The table lists the density, minimum optical phonon frequency and mean nearest-neighbour distance of 15 crystals that contain copper, calculated with MACE-MPA-0 in MACE 0.3.16.

```
crystal	density (g/cm³)	min. optical phonon at Γ (cm⁻¹)	mean nearest-neighbour distance (Å)
MgCu3O4 (Amm2)	4.7	46	1.9367
CdCu7O8 (P3m1)	5.9	21	1.9752
Mg5CuO6 (P2/m)	4.0	90	2.0793
GaCuSeO (R3m)	5.5	-59	2.1582
LaGdCuO4 (I4mm)	7.3	106	2.1750
CaCuTeO (Cmcm)	5.4	-37	2.2755
Cu3Se2S (Cmcm)	5.5	24	2.3417
FeCuSe2 (P3m1)	5.4	45	2.3870
AlCoCu (Pmmm)	5.6	-107	2.4001
Al2Ni2CuPt (P-4m2)	7.6	-68	2.4502
Al2CuAg2Ir (P-4m2)	8.0	-42	2.5210
AlCuW (Imma)	11.2	81	2.5329
NiCu3 (I4/mmm)	8.9	164	2.5456
TaCuIr3W (R3m)	18.4	-80	2.5845
Hf4CuAg (C2/m)	12.4	45	2.9049
```

The minimum optical phonon frequency ranges from −107 cm⁻¹ for AlCoCu to 164 cm⁻¹ for NiCu3. No clear connection between the minimum optical phonon frequency and the mean nearest-neighbour distance can be seen here. The table reports imaginary frequencies as negative values. A structure with at least one of them is not stable in the form shown. These results do not establish that each crystal can be made. Some of the structures exist only on paper.